Films that contain platinum: maximum atomic spin moment and density of states near the Fermi level

In this example we look at 6 films that contain platinum. For each of them the table gives the maximum atomic spin moment and density of states near the Fermi level, all calculated with LDA using the unnamed plane-wave code.

| crystal | crystal structure | film | max. spin moment of an atom (μB) | DOS within 0.2 eV of the Fermi level (states/eV per atom) |
|---|---|---|---|---|
| Co2Pt3Ir(11-20) | – | 8 Å, Ir at the surface | 1.8 | 1.5 |
| Co2NiPt3(11-20) | – | 8 Å, Ni at the surface | 1.9 | 1.4 |
| CoPt(11-20) | – | 8 Å, Co at the surface | 2.0 | 1.3 |
| Fe3CoNiPt(11-20) | P3m1 | 7.9 Å | 2.7 | 1.0 |
| FeCo2Pt(010) | C2/m | 6.4 Å | 2.8 | 1.2 |
| FeCo2Pt3(11-20) | – | 8 Å, Fe at the surface | 3.0 | 1.2 |

The maximum atomic spin moment and the density of states near the Fermi level generally move in opposite directions here: where the maximum atomic spin moment is larger, the density of states near the Fermi level is usually lower. The comparison of FeCo2Pt3(11-20) with Fe3CoNiPt(11-20) goes against the trend. Although FeCo2Pt3(11-20) has the larger maximum atomic spin moment of the two, 3.0 μB rather than 2.7 μB, its density of states near the Fermi level is higher: 1.2 states/eV per atom against 1.0 states/eV per atom. Among the crystals listed, 3 contain iron. Their density of states near the Fermi level averages 1.1 states/eV per atom, compared with 1.4 states/eV per atom for the others. Of all the crystals listed, Co2Pt3Ir(11-20) has the highest density of states near the Fermi level (1.5 states/eV per atom) and Fe3CoNiPt(11-20) the lowest (1.0 states/eV per atom).